## Calculated band gap and effective hole mass of crystals that contain arsenic

The table below lists the band gap and effective hole mass of 7 crystals that contain arsenic, calculated with WC in SIESTA. All structures were first relaxed using PBEsol, and the present calculations were performed on these relaxed structures. The mean atomic mass requires no calculation of the kind reported here, since it is fixed by the chemical formula.

```
crystal,structure,band gap (eV),hole mass (mₑ),mean atomic mass (u)
K2GeAs2,Ibam,0.813,1.0,60
Li16Ta2As8O,R-3,1.709,0.9,40
BaCa2As2,Cmc2_1,0.689,0.4,73
Al3As2P,P3m1,1.289,0.3,44
Al4As3P,P-43m,1.248,0.3,45
AlGa2As2P,C2,1.342,0.2,58
Ga5SbAs2P2,Imm2,0.458,0.1,68
```

For most pairs of crystals in the table, the one with the larger band gap has the lower mean atomic mass. One departure from the trend concerns BaCa2As2 and Ga5SbAs2P2. With 0.689 eV against 0.458 eV, BaCa2As2 has the larger band gap, but its mean atomic mass (73 u) is higher than that of Ga5SbAs2P2 (68 u). The mean band gap is 1.293 eV for the 3 entries that contain aluminium and 0.917 eV for all other entries. The band gap ranges from 0.458 eV for Ga5SbAs2P2 to 1.709 eV for Li16Ta2As8O.